Below are volume per atom and maximum zone-centre phonon frequency without LO shift of 14 crystals that contain magnesium. None of the values is measured. They were computed in SevenNet with SevenNet-l3i5. Mean atomic mass comes from the chemical formula, not from the calculations.

```json
[
  {"crystal": "MgHf4Pt (C2/m)", "mean atomic mass (u)": 155.6, "volume per atom (Å³)": 20.581, "max. phonon at Γ, no LO shift (cm⁻¹)": 243},
  {"crystal": "SrCaMg4Bi4 (P2/m)", "mean atomic mass (u)": 106.1, "volume per atom (Å³)": 31.869, "max. phonon at Γ, no LO shift (cm⁻¹)": 214},
  {"crystal": "Mg2HgTe2Se (P3m1)", "mean atomic mass (u)": 97.2, "volume per atom (Å³)": 32.806, "max. phonon at Γ, no LO shift (cm⁻¹)": 267},
  {"crystal": "BaMgGe (half-Heusler)", "mean atomic mass (u)": 78.1, "volume per atom (Å³)": 33.083, "max. phonon at Γ, no LO shift (cm⁻¹)": 175},
  {"crystal": "MgZnAgGe (F-43m)", "mean atomic mass (u)": 67.5, "volume per atom (Å³)": 18.361, "max. phonon at Γ, no LO shift (cm⁻¹)": 188},
  {"crystal": "SrMgTeO (Cmcm)", "mean atomic mass (u)": 63.9, "volume per atom (Å³)": 23.552, "max. phonon at Γ, no LO shift (cm⁻¹)": 621},
  {"crystal": "Mg4AsBr5 (P-62m)", "mean atomic mass (u)": 57.2, "volume per atom (Å³)": 29.621, "max. phonon at Γ, no LO shift (cm⁻¹)": 302},
  {"crystal": "Ba3MgSi8 (Cmmm)", "mean atomic mass (u)": 55.1, "volume per atom (Å³)": 24.492, "max. phonon at Γ, no LO shift (cm⁻¹)": 372},
  {"crystal": "Mg2HgO3 (Cm)", "mean atomic mass (u)": 49.5, "volume per atom (Å³)": 14.083, "max. phonon at Γ, no LO shift (cm⁻¹)": 540},
  {"crystal": "MgNi4Si (P-6m2)", "mean atomic mass (u)": 47.9, "volume per atom (Å³)": 11.618, "max. phonon at Γ, no LO shift (cm⁻¹)": 368},
  {"crystal": "Mg4Hf2SiGeN8 (P1)", "mean atomic mass (u)": 41.7, "volume per atom (Å³)": 12.980, "max. phonon at Γ, no LO shift (cm⁻¹)": 784},
  {"crystal": "MgZr2O5 (Cmcm)", "mean atomic mass (u)": 35.8, "volume per atom (Å³)": 13.957, "max. phonon at Γ, no LO shift (cm⁻¹)": 686},
  {"crystal": "Mg2ScPO2 (I4/mmm)", "mean atomic mass (u)": 26.1, "volume per atom (Å³)": 13.701, "max. phonon at Γ, no LO shift (cm⁻¹)": 453},
  {"crystal": "MgSc2O4 (R3m)", "mean atomic mass (u)": 25.5, "volume per atom (Å³)": 12.497, "max. phonon at Γ, no LO shift (cm⁻¹)": 614}
]
```

BaMgGe has the largest volume per atom in the table: 33.083 Å³. MgNi4Si has the smallest: 11.618 Å³. Sorting by mean atomic mass roughly sorts by volume per atom too. The crystals with a higher mean atomic mass mostly show a larger volume per atom.

Compare MgHf4Pt with BaMgGe. The mean atomic mass of MgHf4Pt is higher, at 155.6 u against 78.1 u. The volume per atom of MgHf4Pt is smaller, at 20.581 Å³ against 33.083 Å³. This breaks the trend. One more case is MgZnAgGe against Ba3MgSi8. For mean atomic mass, MgZnAgGe has 67.5 u and Ba3MgSi8 has 55.1 u. For volume per atom, MgZnAgGe has 18.361 Å³ and Ba3MgSi8 has 24.492 Å³. MgZnAgGe thus combines the higher mean atomic mass with the smaller volume per atom.